# A comparison of elastic constant C11, longitudinal speed of sound and maximum zone-centre phonon frequency without LO shift in crystals that contain aluminium

For each of 13 crystals that contain aluminium, the elastic constant C11, longitudinal speed of sound and maximum zone-centre phonon frequency without LO shift given in the table were obtained from PBEsol calculations carried out with the unnamed code.

| crystal | structure | C11 (GPa) | longitudinal speed of sound (km/s) | max. phonon at Γ, no LO shift (cm⁻¹) |
|---|---|---|---|---|
| Al3InN4 | I4/mmm | 366.09 | 9.12 | 712.4 |
| Ti3AlN4 | P3m1 | 288.04 | 8.31 | 684.5 |
| Al2GaB3P6 | P3m1 | 206.16 | 8.26 | 729.0 |
| Sc3AlO | Pm-3m | 201.50 | 7.53 | 505.9 |
| Al5InP6 | P31m | 144.38 | 6.99 | 443.6 |
| Al4GaAsP4 | R3m | 152.82 | 6.93 | 465.6 |
| NbAl2Ru3 | P-3m1 | 399.57 | 6.63 | 330.7 |
| Al2AsP | R-3m | 160.63 | 6.47 | 324.9 |
| Sc3Al3Ga2Ir | P-62m | 191.41 | 6.00 | 382.4 |
| NbAlNiRu | P4mm | 263.38 | 5.87 | 328.8 |
| TaAl2W5 | P-4m2 | 513.51 | 5.37 | 345.9 |
| AlCu8 | I4/mmm | 264.75 | 5.27 | 304.5 |
| Y6Al2N | Fm-3m | 118.55 | 5.22 | 422.6 |

- TaAl2W5 shows the highest elastic constant C11 in the set, 513.51 GPa, while the lowest elastic constant C11, 118.55 GPa, is found for Y6Al2N.
- No consistent tendency in the elastic constant C11 can be read from the longitudinal speed of sound for this set of crystals.
- With longitudinal speed of sound values of 5.37 km/s and 5.27 km/s, TaAl2W5 and AlCu8 are almost indistinguishable in this respect, whereas their elastic constant C11 values, 513.51 GPa and 264.75 GPa, are clearly distinct.
- Taking separately the 4 crystals that contain phosphorus, one finds a mean elastic constant C11 of 166.00 GPa for them and of 289.64 GPa for the rest.